Here the calculated maximum atomic spin moments are shown for 7 crystals of three elements. The values come from rev-vdW-DF2+U calculations carried out in VASP. Before these calculations, the structures had been relaxed with a different method, PBE. Unlike the other columns, the mean atomic mass needs no calculation, since it is fixed by the formula alone.

\begin{tabular}{lrr}
\hline
crystal & max. spin moment of an atom (μB) & mean atomic mass (u) \\
\hline
TiV3O8 (Cmmm) & 1.200 & 27 \\
NbV3O8 (Cmmm) & 1.454 & 31 \\
RbNiCl3 (P6\_3/mmc) & 1.717 & 50 \\
MnZnTe2 (Cm) & 4.525 & 94 \\
V3WO8 (Cmmm) & 1.796 & 39 \\
TaV3O8 (Cmmm) & 1.465 & 38 \\
Ni3SO6 (R3) & 1.750 & 30 \\
\hline
\end{tabular}

The maximum atomic spin moment ranges from 1.200 μB for TiV3O8 to 4.525 μB for MnZnTe2. In this table, a larger maximum atomic spin moment mostly goes along with a higher mean atomic mass. TaV3O8 and Ni3SO6 are one counterexample. The maximum atomic spin moment of Ni3SO6 (1.750 μB) is larger than that of TaV3O8 (1.465 μB), but the mean atomic mass of Ni3SO6 (30 u) is lower than that of TaV3O8 (38 u).